Table below has 19 point defects in crystals that contain magnesium. Columns: maximum gap near the Fermi level, change in volume per atom and distance to the site's neighbours. All values calculated with PBEsol in VASP.

| crystal | crystal structure | defect | max. gap near the Fermi level (eV) | change in volume (%) | mean distance to neighbours (Å) |
|---|---|---|---|---|---|
| MgF2 | rutile | 6.25% O, −2.4% biaxial strain in the (001) plane | 5.00 | 0.350 | 2.0088 |
| Mg2P2O7 | C2/m | 16.7% Ge | 4.99 | 2.721 | 1.7458 |
| Mg2TiGeO6 | R3 | Si-doped, cell of 40 atoms | 3.37 | -1.634 | 1.8282 |
| Mg3B2O6 | Pnnm | In-doped, cell of 44 atoms | 3.15 | 2.840 | 2.3205 |
| RbMgH3 | cubic perovskite | Ba-doped, cell of 40 atoms | 2.07 | 2.189 | 2.7887 |
| Mg2SiSnN4 | C2 | Al-doped, cell of 32 atoms | 2.03 | 1.371 | 1.8888 |
| Mg4HfN4 | P-43m | C-doped, cell of 36 atoms | 1.61 | 1.061 | 2.2146 |
| MgZnO2 | P3m1 | Ga-doped, +3% biaxial strain in the (0001) plane, cell of 36 atoms | 1.59 | 1.035 | 1.9044 |
| MgZn2O3 | R3 | 16.7% Cl | 1.46 | 12.914 | 2.4519 |
| Mg3Zn3TeSe5 | P31m | 6.67% Sb | 1.21 | 1.267 | 2.6344 |
| K2Mg2SbAs | C2/c | Te-doped, cell of 24 atoms | 1.20 | 2.743 | 2.9713 |
| MgV2O6 | C2/m | 16.7% N | 1.06 | 4.392 | 1.7397 |
| MgSiAs2 | I-42d | P-doped, cell of 32 atoms | 1.05 | -0.753 | 2.4117 |
| MgZn3O4 | Pm | 6.25% N | 1.04 | 0.107 | 1.9641 |
| MgCdSn2O6 | R3 | 16.7% N | 0.70 | 1.986 | 2.1917 |
| Mg5ZnO6 | C2/m | 20% Au | 0.51 | 8.800 | 2.3208 |
| Mg3MnO4 | Pm-3m | Fe-doped, cell of 32 atoms | 0.51 | -0.682 | 2.1203 |
| Mg2VBr6 | P-31m | 16.7% Se | 0.46 | -1.756 | 2.5225 |
| MgGeN2 | P3m1 | Sb-doped, +2% biaxial strain in the (0001) plane, cell of 36 atoms | 0.22 | 0.655 | 1.9382 |

Change in volume per atom and maximum gap near the Fermi level do not follow each other here in any clear way. The change in volume per atom of MgZn2O3 with 16.7% Cl is the largest here, 12.914 %. That of Mg2VBr6 with 16.7% Se is the smallest, -1.756 %. Change in volume per atom is almost equal for Mg2P2O7 with 16.7% Ge and Te-doped K2Mg2SbAs, at 2.721 % and 2.743 %. But maximum gap near the Fermi level is 4.99 eV for Mg2P2O7 with 16.7% Ge and 1.20 eV for Te-doped K2Mg2SbAs.